### Band gap, ionisation energy and electron affinity of films that contain silicon

All the values in the table below come from calculations, not measurements: LDA in GPAW 26.7.0 was used to work out the band gap, ionisation energy and electron affinity of 6 films that contain silicon.

```
crystal       crystal structure              film  band gap (eV)  ionisation energy (eV)  electron affinity (eV)
SiC(10-10)               P6_3mc   8.0 Å, H-capped            2.7                    5.18                     2.5
Si3Ge(11-20)               P3m1   5.8 Å, H-capped            2.0                    5.27                     3.2
SiGe(110)           zinc blende   5.9 Å, H-capped            1.4                    4.81                     3.4
Si3N4(0001)              P6_3/m             5.8 Å            2.3                    6.40                     4.1
SiSn(0001)                 R-3m  20.6 Å, H-capped            0.5                    4.62                     4.1
SiO2(001)              P4_12_12             5.1 Å            3.4                    7.92                     4.5
```

The ionisation energy and the band gap tend to rise together in this table, although not without exception. Not every pair follows this. The band gap of Si3Ge(11-20) (2.0 eV) is smaller than that of SiC(10-10) (2.7 eV), even though Si3Ge(11-20) has a higher ionisation energy, 5.27 eV against 5.18 eV. The band gap ranges from 0.5 eV for SiSn(0001) up to 3.4 eV for SiO2(001).